**Hafnium-doped crystals compared by density of states near the Fermi level, substitution energy and distance to the site's neighbours**

Using the unnamed code and r2SCAN, the density of states near the Fermi level, substitution energy and distance to the site's neighbours were calculated for 8 hafnium-doped crystals, as listed in the table below.

| crystal | crystal structure | defect | DOS within 0.4 eV of the Fermi level (states/eV per atom) | substitution energy (eV) | mean distance to neighbours (Å) |
|---|---|---|---|---|---|
| NbWCN | Pmm2 | Hf-doped, −4.5% biaxial strain in the (010) plane, cell of 32 atoms | 0.184 | -0.8 | 2.2053 |
| Ta2Nb2C3 | R3m | Hf-doped, cell of 28 atoms | 0.330 | -0.4 | 2.2137 |
| Ti4Mo4C5 | Cm | Hf-doped, cell of 26 atoms | 0.488 | 0.1 | 2.2481 |
| Zr5Ga3O | P6_3/mcm | Hf-doped, cell of 36 atoms | 0.545 | 0.3 | 2.3263 |
| Ta3Ru5B2 | P4/mbm | Hf-doped, cell of 40 atoms | 0.181 | -0.3 | 2.6529 |
| Nb3Si | Pm-3n | Hf-doped, cell of 32 atoms | 1.019 | 0.4 | 2.9927 |
| ScInCu | P6_3/mmc | Hf-doped, cell of 36 atoms | 0.627 | 0.7 | 3.0283 |
| Ti2Sn | P6_3/mmc | Hf-doped, cell of 36 atoms | 0.765 | 0.0 | 3.0571 |

Hf-doped ScInCu has the highest substitution energy in the table, at 0.7 eV, and Hf-doped NbWCN the lowest, at -0.8 eV. Crystals with a higher density of states near the Fermi level mostly have a higher substitution energy as well. Hf-doped Ti2Sn and Hf-doped Zr5Ga3O go against this: Hf-doped Ti2Sn has a density of states near the Fermi level of 0.765 states/eV per atom and Hf-doped Zr5Ga3O one of 0.545 states/eV per atom, but the substitution energy is 0.0 eV for Hf-doped Ti2Sn and 0.3 eV for Hf-doped Zr5Ga3O, so that of Hf-doped Ti2Sn is lower. Averaged over the 3 crystals that contain carbon, the substitution energy is -0.4 eV. For the rest it is 0.2 eV.

All defects here are neutral. Their energies refer to atoms exchanged with the pure elements.